### Calculated band gap, density and net spin moment per atom of crystals of space group R-3c

In the following table, 8 crystals of space group R-3c are compared by their band gap, density and net spin moment per atom, as calculated with PBE in VASP.

| crystal | band gap (eV) | density (g/cm³) | net moment per atom (μB) |
|---|---|---|---|
| MnCO3 | 2.4 | 3.633 | 0.00 |
| TiBO3 | 0.0 | 3.704 | 0.20 |
| NiF3 | 0.0 | 4.252 | 0.25 |
| VF3 | 0.0 | 3.313 | 0.50 |
| NdAlO3 | 0.6 | 6.753 | 0.60 |
| Mn2S3 | 0.0 | 4.561 | 0.80 |
| DyAlO3 | 0.0 | 7.573 | 1.00 |
| GdAlO3 | 3.0 | 7.297 | 1.40 |

Values of the density extend from 7.573 g/cm³ in the case of DyAlO3 to 3.313 g/cm³ in the case of VF3. As a rule, though with some exceptions, the net spin moment per atom is larger for crystals whose density is higher. Against this tendency, the net spin moment per atom of TiBO3 is smaller than that of VF3, 0.20 μB as opposed to 0.50 μB, even though TiBO3 has the higher density of the two (3.704 g/cm³ as opposed to 3.313 g/cm³).